# Computed ionisation energy and minimum direct gap across films that contain lithium

Here we collect 15 films that contain lithium and their ionisation energy and minimum direct gap. Every value was calculated with HSE06, using VASP 6.6.1. We relaxed the structures with PBEsol first and then ran the calculations on them.

```
crystal          crystal structure                     film  ionisation energy (eV)  minimum direct gap (eV)
NaLi5P2(11-20)                P3m1                    4.3 Å                    3.19                    1.198
LiScTe2(11-20)                 R3m                    9.2 Å                    5.17                    1.549
Li2BrCl(11-20)                P3m1                   16.0 Å                    8.06                    6.483
LiAlO2(001)               P4_12_12                    4.7 Å                    7.18                    5.025
Li2SnN2(11-20)               P-3m1                    9.8 Å                    5.11                    1.981
LiNbS2(11-20)             P6_3/mmc                    8.3 Å                    4.42                    0.681
LiAgCl2(11-20)                 R3m                    4.0 Å                    7.30                    4.757
KNaLi2Te2(110)                Pmma                    4.6 Å                    4.47                    2.805
Li3Mg4CuN4(101)                  –  12 Å, Cu at the surface                    4.23                    2.296
KLi3Mg4N4(101)                   –   12 Å, K at the surface                    1.82                    0.435
RbLiSe(100)                 P4/nmm                    6.8 Å                    4.58                    2.802
LiBeAs(100)                 P4/nmm                   14.9 Å                    4.53                    2.221
Li9CuO5(311)                     –  14 Å, Cu at the surface                    4.06                    3.451
LiCuBrCl(11-20)               P3m1                    5.8 Å                    6.55                    4.305
Li2AgCl3(010)                 Immm                    7.9 Å                    6.77                    4.710
```

There is a rough trend that the ionisation energy is higher where the minimum direct gap is larger. Li9CuO5(311) and LiScTe2(11-20) go the other way. Although the minimum direct gap of Li9CuO5(311) (3.451 eV) is larger than that of LiScTe2(11-20) (1.549 eV), the ionisation energy of Li9CuO5(311) (4.06 eV) is lower than that of LiScTe2(11-20) (5.17 eV). Of all crystals in the table, Li2BrCl(11-20) has the largest minimum direct gap (6.483 eV) and KLi3Mg4N4(101) the smallest minimum direct gap (0.435 eV).